# Crystals that contain nitrogen: formation energy, elastic constant C44 and elastic constant C12

Using SevenNet with SevenNet-0, we computed the formation energy, elastic constant C44 and elastic constant C12 of 10 crystals that contain nitrogen. The table gives the values.

```
crystal	structure	formation energy (eV/atom)	C44 (GPa)	C12 (GPa)
Ti4NbN5	R-3m	-1.63	180.50	178.4
Zr4TiC2N3	I4/mmm	-1.38	95.95	186.7
Y3InN4	R-3m	-1.23	54.41	104.0
TaNbN2	P-6m2	-1.01	142.91	211.0
Nb2VCN2	P-3m1	-0.80	94.07	245.7
TaW2N3	P-6m2	-0.47	48.29	329.3
NaN3	R-3m	-0.18	9.42	12.1
Mn4N	Pm-3m	-0.15	51.44	192.6
Cd2Fe6CN	P4/mmm	-0.01	46.22	121.9
Mg2Ni3N	R-3m	0.07	41.09	103.3
```

On the whole, the elastic constant C44 tended to be lower where the formation energy was higher. Cd2Fe6CN and NaN3 went against the tendency. The formation energy was higher for Cd2Fe6CN (−0.01 eV/atom) than for NaN3 (−0.18 eV/atom), while the elastic constant C44 of Cd2Fe6CN (46.22 GPa) was higher than that of NaN3 (9.42 GPa). Of the crystals in the table, Mg2Ni3N had the highest formation energy (0.07 eV/atom) and Ti4NbN5 the lowest formation energy (−1.63 eV/atom).